For 6 crystals of two elements, we calculated the densities of states near the Fermi level with LDA, using GPAW. The results are collected in the table below. We did not relax the structures with the same method: that step was done with PBEsol. Unlike the other columns, the mean atomic mass is simply worked out from the formula.

| crystal | structure | mean atomic mass (u) | DOS within 0.2 eV of the Fermi level (states/eV per atom) |
|---|---|---|---|
| FeGe | P6/mmm | 64.24 | 0.839 |
| NaSb | P6_3/mmc | 72.38 | 0.706 |
| RuSn2 | I4/mcm | 112.83 | 0.665 |
| IrO2 | rutile | 74.74 | 0.468 |
| MgCu2 | cubic Laves | 50.47 | 0.389 |
| TaN | WC type | 97.48 | 0.039 |

We see no clear connection between the mean atomic mass and the density of states near the Fermi level among these crystals. The highest density of states near the Fermi level belongs to FeGe, at 0.839 states/eV per atom. The lowest belongs to TaN, at 0.039 states/eV per atom.